Density and effective electron mass of crystals of space group R32

For 10 crystals of space group R32 we calculated the density and effective electron mass with PBE, using VASP. The results are collected in the table below.

\begin{tabular}{lrr}
\hline
crystal & density (g/cm³) & electron mass (mₑ) \\
\hline
LuInO3 & 8.17 & 0.274 \\
LaAl2SbO6 & 6.22 & 0.306 \\
LaAl2BiO6 & 7.44 & 0.331 \\
BaZrAl2O6 & 5.61 & 0.880 \\
LuYS3 & 4.83 & 0.930 \\
SrSc2TiO6 & 4.10 & 1.117 \\
Cs7RbPb2Cl12 & 3.53 & 1.361 \\
CaZrAl2O6 & 4.62 & 1.534 \\
Sc2TiPbO6 & 5.57 & 1.795 \\
SrZrAl2O6 & 5.19 & 1.820 \\
\hline
\end{tabular}

Of the crystals listed, LuInO3 has the highest density (8.17 g/cm³) and Cs7RbPb2Cl12 has the lowest density (3.53 g/cm³). Sorting by density and by effective electron mass gives broadly opposite orders, since crystals with a higher density tend to have a smaller effective electron mass. A counterexample: Sc2TiPbO6 (density 5.57 g/cm³, effective electron mass 1.795 mₑ) and SrSc2TiO6 (density 4.10 g/cm³, effective electron mass 1.117 mₑ). The density of Sc2TiPbO6 is higher, yet its effective electron mass is larger. SrZrAl2O6 and Cs7RbPb2Cl12 are a further exception. The density is higher for SrZrAl2O6 (5.19 g/cm³) than for Cs7RbPb2Cl12 (3.53 g/cm³), but the effective electron mass does not follow, since 1.820 mₑ for SrZrAl2O6 is larger than 1.361 mₑ for Cs7RbPb2Cl12.